Fermi velocity and density of states near the Fermi level of crystals that contain ruthenium, computed values

For 13 crystals that contain ruthenium, the Fermi velocity and density of states near the Fermi level given here were obtained from PBE calculations carried out with GPAW 26.7.0. Each structure entered these calculations after a prior relaxation with PBEsol. The mean atomic mass listed in the table is not a result of the calculations but follows directly from the chemical formula.

```
crystal                mean Fermi velocity (×10⁵ m/s)  mean atomic mass (u)  DOS within 0.2 eV of the Fermi level (states/eV per atom)
PtRuSiGe (P4mm)                                  3.32                    99                                                       0.56
TaAlCoRu (P4mm)                                  2.93                    92                                                       0.56
ZnRuP2 (R3m)                                     3.84                    57                                                       0.70
NbRuGe2 (I-4m2)                                  3.99                    85                                                       0.75
RuSiGe (half-Heusler)                            4.80                    67                                                       0.77
CrAlRu2 (Heusler)                                1.80                    70                                                       0.81
TaRu (P4/mmm)                                    4.96                   141                                                       0.99
Fe2RuPb (Heusler)                                2.89                   105                                                       1.17
NbRu (WC type)                                   4.03                    97                                                       1.19
AlNiRu2 (F-43m)                                  1.62                    72                                                       1.20
NbRu (R-3m)                                      4.29                    97                                                       1.25
CoRu (P4/nmm)                                    3.73                    80                                                       1.32
PtRu3 (Immm)                                     3.28                   125                                                       1.42
```

The values give no clear sign that the mean atomic mass depends on the Fermi velocity here. The 3 crystals that contain aluminium have a mean Fermi velocity of 2.12 ×10⁵ m/s, while the remaining ones average 3.91 ×10⁵ m/s. Among the entries, TaRu has the highest Fermi velocity at 4.96 ×10⁵ m/s, while AlNiRu2 has the lowest, at 1.62 ×10⁵ m/s.